The change in volume per atom, gap between filled and empty levels and distance to the site's neighbours of 9 point defects in crystals that contain silicon appear in the table that follows. They come from calculations with HSE06, carried out in the unnamed plane-wave code.

| crystal | crystal structure | defect | change in volume (%) | gap between filled and empty levels (eV) | mean distance to neighbours (Å) |
|---|---|---|---|---|---|
| Ca3SiO | Imma | 25% S | 9.021 | 1.093 | 2.646 |
| Sr3SiO | Pnma | S-doped, cell of 40 atoms | 4.158 | 1.024 | 2.802 |
| Cu2HgSiTe4 | I-42m | Sb-doped, cell of 40 atoms | 2.092 | 0.000 | 2.838 |
| ZnSiP2 | I-42d | 10% Sn | 1.790 | 2.026 | 2.477 |
| ZnAg2SiS4 | Pc | Cd-doped, cell of 32 atoms | 1.662 | 2.817 | 2.523 |
| In2Si2O7 | Fd-3m | Ge-doped, cell of 44 atoms | 1.258 | 3.671 | 1.878 |
| ZnCu2SiSe4 | Pmn2_1 | Ga-doped, cell of 32 atoms | 0.594 | 0.000 | 2.407 |
| AlSiP3 | Pnma | As-doped, cell of 40 atoms | 0.472 | 0.823 | 2.348 |
| MgCu2SiSe4 | Pmn2_1 | S-doped, cell of 32 atoms | -1.013 | 2.165 | 2.323 |

No crystal in the table exceeds the distance to the site's neighbours of Sb-doped Cu2HgSiTe4, which is 2.838 Å, and none falls below that of Ge-doped In2Si2O7, which is 1.878 Å. Crystals with a larger distance to the site's neighbours tend, on the whole, to have a larger change in volume per atom as well.

Compare Sb-doped Cu2HgSiTe4 with Ca3SiO with 25% S: Sb-doped Cu2HgSiTe4 has the larger distance to the site's neighbours, 2.838 Å as against 2.646 Å, and yet its change in volume per atom (2.092 %) is smaller than that of Ca3SiO with 25% S (9.021 %). Likewise, As-doped AlSiP3 has a larger distance to the site's neighbours than Ge-doped In2Si2O7 (2.348 Å and 1.878 Å respectively), while its change in volume per atom is smaller (0.472 % and 1.258 %).